Here you find 6 sheets that contain tin, each with its band gap and ionisation energy. These numbers come from LDA calculations run in SIESTA. The atomic positions and cell shapes were relaxed with rev-vdW-DF2 first.

```
crystal,form,band gap (eV),ionisation energy (eV)
SnBiSbTe4,single layer,0.7,5.20
HfSnO3,single layer,3.4,5.55
ZrSnF6,single layer,4.9,7.15
SnSb2Te4,single layer,0.7,5.14
SnSe,2 layers,0.8,4.61
BaSnF4,2 layers,3.5,5.68
```

Crystals with a larger band gap mostly have a higher ionisation energy as well. An exception: SnSe has a band gap of 0.8 eV and SnBiSbTe4 one of 0.7 eV, so the band gap of SnSe is larger. Even so, the ionisation energy of SnSe (4.61 eV) is lower than that of SnBiSbTe4 (5.20 eV).